For 11 crystals of space group R3m that contain sulfur, the lattice parameter a, density and band gap were calculated with PBE+D3 in CP2K 2026.2, and the results are collected below.

| crystal | a (Å) | density (g/cm³) | band gap (eV) |
|---|---|---|---|
| Cd5Hg2TeS6 | 4.237 | 5.643 | 0.00 |
| GaInS2 | 3.752 | 4.267 | 0.83 |
| BiSb3S6 | 3.958 | 5.116 | 0.30 |
| Cd2SeS | 4.251 | 5.120 | 0.65 |
| CuCSN | 3.781 | 2.975 | 2.11 |
| Zn2TeS | 4.085 | 5.011 | 0.29 |
| HgPbS2 | 4.003 | 8.161 | 0.54 |
| Zn4CdTeS4 | 3.944 | 4.695 | 0.00 |
| Zn3Cd5SeS7 | 4.042 | 4.676 | 1.13 |
| Cd5Hg3SeS7 | 4.190 | 5.852 | 0.00 |
| CdHgSeS | 4.261 | 6.424 | 0.00 |

Of the crystals in the table, CdHgSeS has the largest lattice parameter a, at 4.261 Å, while GaInS2 has the smallest, at 3.752 Å. On the whole, the lattice parameter a is larger where the density is higher, although the rule is not strict. Not every pair fits, however. Compared with Cd2SeS, HgPbS2 has the higher density, 8.161 g/cm³ against 5.120 g/cm³, and still its lattice parameter a of 4.003 Å is smaller than the 4.251 Å of Cd2SeS. If we separate the 6 crystals that contain cadmium from the rest, their mean lattice parameter a is 4.154 Å, compared with 3.916 Å for the rest.